**Films with (10-10) faces that contain cobalt compared by work function and density of states near the Fermi level**

For 6 films with (10-10) faces that contain cobalt we calculated work function and density of states near the Fermi level with r2SCAN, using the unnamed code, and collected the results in the table. The crystal structures had been relaxed with PBEsol before these calculations.

\begin{tabular}{lrrrr}
\hline
crystal & crystal structure & film & work function (eV) & DOS within 0.2 eV of the Fermi level (states/eV per atom) \\
\hline
CdCoO2(10-10) & R-3m & 5.3 Å & 4.064 & 0.20 \\
CoCu2Au3Sn6(10-10) & P-3m1 & 7.2 Å & 4.348 & 0.54 \\
Co2PtSi6(10-10) & P-3m1 & 6.6 Å & 4.981 & 0.46 \\
Co(10-10) & hcp & 12.8 Å & 4.762 & 0.79 \\
Co2Rh(10-10) & P-3m1 & 8.9 Å & 4.782 & 0.91 \\
MgCo2(10-10) & P6\_3/mmc & 12.3 Å & 3.748 & 0.67 \\
\hline
\end{tabular}

The density of states near the Fermi level ranges from 0.20 states/eV per atom for CdCoO2(10-10) up to 0.91 states/eV per atom for Co2Rh(10-10). In this table, the density of states near the Fermi level and the work function are not related in any clear way.